### Calculated change in volume per atom, distance to the site's neighbours and density of states near the Fermi level for aluminium-doped crystals

The table lists change in volume per atom, distance to the site's neighbours and density of states near the Fermi level for 7 aluminium-doped crystals. All values were calculated with HISS in the unnamed code.

| crystal | crystal structure | defect | change in volume (%) | mean distance to neighbours (Å) | DOS within 0.4 eV of the Fermi level (states/eV per atom) |
|---|---|---|---|---|---|
| Nb3In | Pm-3n | Al-doped, cell of 32 atoms | -0.75 | 2.8670 | 1.0 |
| Nb | bcc | Al-doped, cell of 32 atoms | -0.52 | 2.8548 | 1.0 |
| W | bcc | Al-doped, cell of 32 atoms | -0.28 | 2.7575 | 0.3 |
| Ti5Si3 | P6_3/mcm | Al-doped, cell of 48 atoms | 0.55 | 2.7236 | 0.4 |
| YSi2 | I4_1/amd | Al-doped, cell of 30 atoms | 0.72 | 2.3847 | 0.3 |
| Ti10Si3Ge3 | P-62m | Al-doped, cell of 32 atoms | 0.81 | 2.7443 | 0.4 |
| W2B | I4/mcm | Al-doped, cell of 24 atoms | 2.88 | 2.4451 | 0.4 |

For the change in volume per atom, Al-doped Nb3In marks the low end of the table and Al-doped W2B the high end. The change in volume per atom and the distance to the site's neighbours tend to move in opposite directions. Al-doped Ti10Si3Ge3 and Al-doped Ti5Si3 go against the tendency. The change in volume per atom is larger for Al-doped Ti10Si3Ge3, at 0.81 % against 0.55 %. Its distance to the site's neighbours is still larger, at 2.7443 Å against 2.7236 Å.